Using the unnamed code with PBEsol, I obtained volume per atom and minimum direct gap for 13 crystals of space group P6_3/mmc. These are listed in the table. The mean atomic mass is given by the formula and was not part of the calculations.

```
crystal	mean atomic mass (u)	volume per atom (Å³)	minimum direct gap (eV)
RbYTe2	107.4	35.897	2.03
BaSnS3	70.4	25.068	0.42
BaO	76.7	24.120	2.16
ScTlS2	78.4	22.169	1.52
LaCuO2	58.6	17.680	2.40
LiLaO2	44.5	17.501	3.33
LuAuO2	101.0	15.377	2.47
BaZrO3	55.3	15.178	3.14
Mg3N2	20.2	12.576	1.33
Mg2AlInO5	30.0	11.384	2.61
Mg2ZnO3	27.0	11.135	2.49
MgO	20.2	11.085	3.27
LiO	11.5	7.987	2.21
```

Crystals with a higher mean atomic mass mostly have a larger volume per atom as well. This does not hold for LuAuO2 and BaSnS3. Although LuAuO2 has the higher mean atomic mass (101.0 u against 70.4 u), its volume per atom of 15.377 Å³ is smaller than that of BaSnS3, 25.068 Å³. I separated the 9 crystals that contain oxygen from the rest. Their mean volume per atom is 14.605 Å³, that of the rest 23.928 Å³.